# Table of band gap, ionisation energy and electron affinity for films with (0001) faces that contain nitrogen

In this experiment 8 films with (0001) faces that contain nitrogen were calculated with PBE in GPAW, and their band gap, ionisation energy and electron affinity are set out below. The structures used here come from an earlier relaxation carried out with PBEsol.

```
crystal	film	band gap (eV)	ionisation energy (eV)	electron affinity (eV)
Si15As2N18(0001)	7 Å, As at the surface	1.2	5.13	3.93
Si3N4(0001)	7 Å, N at the surface	1.8	5.57	3.73
Ba9Al2GaN9(0001)	8 Å, Al at the surface	0.6	2.88	2.24
Si15Sb2N18(0001)	7 Å, Sb at the surface	1.5	5.01	3.47
Ba9Sc2GaN9(0001)	8 Å, Sc at the surface	0.4	2.38	1.97
Ba3GaN3(0001)	8 Å, Ga at the surface	0.6	2.89	2.29
Si15P2N18(0001)	7 Å, P at the surface	1.4	5.57	4.20
Ba9GaIn2N9(0001)	8 Å, In at the surface	0.6	3.03	2.41
```

The largest band gap belongs to Si3N4(0001) (1.8 eV) and the smallest to Ba9Sc2GaN9(0001) (0.4 eV). Sorting the table by band gap shows the ionisation energy increasing for the most part. The tendency fails for Si15Sb2N18(0001) relative to Si15As2N18(0001): the band gap is larger for Si15Sb2N18(0001) (1.5 eV, as against 1.2 eV), whereas the ionisation energy is lower (5.01 eV, as against 5.13 eV). Dividing the table by whether the crystals contain silicon gives a mean band gap of 1.5 eV for the 4 that do and 0.6 eV for those that do not.